## Computed formation energy, mean nearest-neighbour distance, maximum atomic spin moment and degree of spin polarisation near the Fermi level across crystals of space group P-62m that contain oxygen

What follows is a table of formation energy, mean nearest-neighbour distance, maximum atomic spin moment and degree of spin polarisation near the Fermi level for 6 crystals of space group P-62m that contain oxygen, computed with r2SCAN in VASP 6.6.1.

```
crystal  formation energy (eV/atom)  mean nearest-neighbour distance (Å)  max. spin moment of an atom (μB)  degree of spin polarisation (%)
Sc3TiO6                       −3.43                               1.9690                               0.5                             64.0
Y3CoO6                        −3.00                               2.0431                               3.0                             93.2
Y3MnO6                        −3.20                               2.0541                               3.7                            100.0
Y3CrO6                        −3.20                               2.0541                               2.8                            100.0
Y3TiO6                        −3.48                               2.0633                               0.7                             82.0
La3TiO6                       −3.41                               2.1345                               0.6                             80.5
```

The highest formation energy in the table belongs to Y3CoO6 at −3.00 eV/atom, and the lowest to Y3TiO6 at −3.48 eV/atom. By and large, the maximum atomic spin moment is larger for crystals whose formation energy is higher. Compare Sc3TiO6 with Y3TiO6: Sc3TiO6 has the higher formation energy, −3.43 eV/atom against −3.48 eV/atom, while its maximum atomic spin moment of 0.5 μB is smaller than the 0.7 μB of Y3TiO6. Splitting the table, the 3 crystals that contain titanium average −3.44 eV/atom in formation energy, and the others −3.13 eV/atom.